This table gives calculated values of the mean nearest-neighbour distance and surface energy for 16 films with (11-20) faces. All calculations were carried out with PET-OMat-S+D3(BJ) in UPET.

```
crystal              crystal structure    film  mean nearest-neighbour distance (Å)  surface energy (J/m²)
ZnTe(11-20)                   wurtzite  10.7 Å                                 2.61                   0.42
Ga2In3Sb2As3(11-20)                R3m   8.6 Å                                 2.60                   0.58
CdS(11-20)                    wurtzite   6.2 Å                                 2.50                   0.54
Cd4HgS5(11-20)                     R3m   4.2 Å                                 2.47                   0.44
MgZnSe2(11-20)                    P3m1   8.2 Å                                 2.45                   0.52
AlInAsP(11-20)                     R3m   6.1 Å                                 2.43                   0.81
GaInAsP(11-20)                     R3m   6.2 Å                                 2.42                   0.82
ZnHgS2(11-20)                     P3m1   7.9 Å                                 2.35                   0.39
Al5As2P3(11-20)                    R3m   3.9 Å                                 2.34                   0.88
Ga3AsP2(11-20)                    P3m1   3.9 Å                                 2.33                   0.77
Zn4SeS3(11-20)                    P3m1   9.6 Å                                 2.31                   0.58
Gd2O3(11-20)                     P-3m1   5.6 Å                                 2.22                   1.66
ZnBe3Te2S2(11-20)                  R3m   9.6 Å                                 2.20                   0.57
LaLuO3(11-20)                     P3m1   3.7 Å                                 2.14                   1.17
ZnGeN2(11-20)                      R3m   8.1 Å                                 1.86                   1.53
MgSiN2(11-20)                     P3m1   6.2 Å                                 1.77                   1.38
```

The mean nearest-neighbour distance and the surface energy broadly move in opposite directions. A crystal with a larger mean nearest-neighbour distance will usually have a lower surface energy, though not always. Ga2In3Sb2As3(11-20) and ZnHgS2(11-20) go against this tendency. The mean nearest-neighbour distance is larger for Ga2In3Sb2As3(11-20) (2.60 Å) than for ZnHgS2(11-20) (2.35 Å), whereas the surface energy of Ga2In3Sb2As3(11-20), 0.58 J/m², is higher than that of ZnHgS2(11-20), 0.39 J/m².

A similar mean nearest-neighbour distance does not imply a similar surface energy. For Gd2O3(11-20) and ZnBe3Te2S2(11-20) the mean nearest-neighbour distances are 2.22 Å and 2.20 Å, whereas the surface energies are 1.66 J/m² and 0.57 J/m². At the top of the range for mean nearest-neighbour distance is ZnTe(11-20), with 2.61 Å. At the bottom is MgSiN2(11-20), with 1.77 Å.